Below are formation energy, volume per atom and density for 9 crystals of space group P4/mmm. These are calculated values, obtained with SevenNet-l3i5 in SevenNet. Whether every crystal here can be made is not shown by these calculations. Some are known only on paper.

| crystal | formation energy (eV/atom) | volume per atom (Å³) | density (g/cm³) |
|---|---|---|---|
| GaAlN2 | −0.60 | 9.122 | 5.68 |
| TiWCN | −0.66 | 10.019 | 10.68 |
| TiNbCN | −1.08 | 10.657 | 6.50 |
| RbScRu2O6 | −1.41 | 12.034 | 5.91 |
| Sr3HfSn2O9 | −2.58 | 14.005 | 6.50 |
| Ba2HfTiO6 | −3.22 | 14.036 | 7.06 |
| AlCuPd2 | −0.62 | 14.038 | 8.97 |
| Sc2ZnPb | −0.38 | 21.614 | 6.96 |
| Sr2SbF | −2.08 | 29.842 | 4.40 |

- Sc2ZnPb has the highest formation energy in the table, at −0.38 eV/atom. Ba2HfTiO6 has the lowest, at −3.22 eV/atom.
- No clear link between the formation energy and the volume per atom is seen here.
- The 3 crystals that contain oxygen have a mean formation energy of −2.40 eV/atom. The others have a mean of −0.90 eV/atom.